The table lists electron affinity, minimum direct gap and ionisation energy for 6 films with (10-10) faces, calculated with r2SCAN in VASP. These calculations use structures previously relaxed with PBE.

| crystal | crystal structure | film | electron affinity (eV) | minimum direct gap (eV) | ionisation energy (eV) |
|---|---|---|---|---|---|
| ZnO(10-10) | wurtzite | 11.4 Å | 4.79 | 1.251 | 6.0 |
| AlP(10-10) | wurtzite | 16.8 Å | 3.78 | 2.301 | 5.9 |
| MgTe(10-10) | wurtzite | 8.0 Å | 3.08 | 3.038 | 6.1 |
| AlN(10-10) | wurtzite | 8.1 Å | 2.83 | 3.091 | 5.8 |
| LiCl(10-10) | wurtzite | 13.6 Å | 1.37 | 6.461 | 7.8 |
| C(10-10) | P6_3/mmc | 13.1 Å, H-capped | 0.50 | 2.437 | 2.9 |

Of all entries, LiCl(10-10) has the largest minimum direct gap at 6.461 eV, while ZnO(10-10) has the smallest at 1.251 eV. In most cases a larger electron affinity comes with a smaller minimum direct gap. Not every pair follows this. For AlN(10-10) the electron affinity is 2.83 eV, for C(10-10) it is 0.50 eV, yet the minimum direct gap of AlN(10-10), at 3.091 eV, is larger than the 2.437 eV of C(10-10).